**A table of mean nearest-neighbour distance, formation energy and density for crystals that contain copper**

The table lists the calculated mean nearest-neighbour distance, formation energy and density of 14 crystals that contain copper, obtained at the r2SCAN+SOC level with the unnamed plane-wave code. Unlike the other columns, the mean atomic mass required no calculation beyond the formula.

| crystal | structure | mean atomic mass (u) | mean nearest-neighbour distance (Å) | formation energy (eV/atom) | density (g/cm³) |
|---|---|---|---|---|---|
| CuAuSn | I4/mmm | 126.4 | 2.6774 | -0.0719 | 11.7 |
| CuAg5Sn6 | R-3 | 109.6 | 2.7358 | 0.0953 | 8.1 |
| Cu3Au | Cu3Au type | 96.9 | 2.6368 | -0.0539 | 12.4 |
| Cu3Pt | Cu3Au type | 96.4 | 2.6034 | -0.1477 | 12.8 |
| AlCu5Au2 | I4/mmm | 92.3 | 2.5497 | -0.1154 | 11.5 |
| AlCu2Sn3 | Fmm2 | 85.0 | 2.7562 | 0.1482 | 7.4 |
| BaGa3Cu | I4mm | 82.0 | 2.7211 | -0.3906 | 6.4 |
| Cu2Ag | P4/nmm | 78.3 | 2.4913 | 0.1789 | 9.3 |
| Y3Zn2Cu | P4/mmm | 76.8 | 3.0413 | -0.3453 | 5.8 |
| InCu5 | R32 | 72.1 | 2.5940 | 0.0272 | 9.2 |
| Cu5Ag | P4/mmm | 70.9 | 2.5261 | 0.0616 | 9.5 |
| ZnCu | CsCl type | 64.5 | 2.5288 | -0.1017 | 8.6 |
| GaCuS2 | I-42d | 49.3 | 2.2940 | -0.7318 | 4.4 |
| Al7Cu | Fm-3m | 31.6 | 2.7846 | -0.0163 | 3.4 |

No clear link between the density and the formation energy emerged from these values. Among these crystals, Cu2Ag had the highest formation energy, at 0.1789 eV/atom, and GaCuS2 the lowest, at -0.7318 eV/atom.